## Elastic constant C11, formation energy and elastic constant C12 of crystals that contain barium

The table below lists the elastic constant C11, formation energy and elastic constant C12 of 14 crystals that contain barium, all calculated with MACE-MPA-0 in MACE.

| crystal | C11 (GPa) | formation energy (eV/atom) | C12 (GPa) |
|---|---|---|---|
| Ba2ZrTiS6 (Fm-3m) | 117 | -1.695 | 36 |
| Ba2TaGaO6 (Fm-3m) | 215 | -2.861 | 111 |
| BaPbO3 (cubic perovskite) | 188 | -1.828 | 51 |
| Ba3CaN2O (P4/mmm) | 74 | -0.996 | 25 |
| Ba4CaO5 (I4/m) | 117 | -2.633 | 42 |
| BaMgAsCl (P4/nmm) | 40 | -1.340 | 36 |
| BaHfSe2 (R3m) | 49 | -1.006 | 47 |
| Ba2NbGaO6 (P4/mmm) | 259 | -2.713 | 88 |
| BaLi4Se2I2 (P4/mmm) | 42 | -1.370 | 18 |
| Ba2TiSiO6 (Fm-3m) | 281 | -2.956 | 139 |
| Ba2CaSn3O9 (P4/mmm) | 258 | -2.297 | 84 |
| Ba4Zr5PbO15 (P4/mmm) | 286 | -3.212 | 87 |
| BaCa3O (Pm-3m) | 27 | -0.851 | 26 |
| BaPb5 (P6/mmm) | 54 | -0.219 | 39 |

Taken as a whole, the entries with a higher elastic constant C11 show a lower formation energy in most cases. Ba3CaN2O and BaLi4Se2I2 run counter to this tendency. Ba3CaN2O has the higher elastic constant C11 of the two, 74 GPa against 42 GPa, but a higher formation energy, -0.996 eV/atom against -1.370 eV/atom.

Of all entries, BaPb5 shows the highest formation energy (-0.219 eV/atom). At the other end stands Ba4Zr5PbO15, with -3.212 eV/atom. Splitting the table by whether the crystals contain oxygen gives mean formation energies of -2.261 eV/atom for those 9 and -1.126 eV/atom for the rest.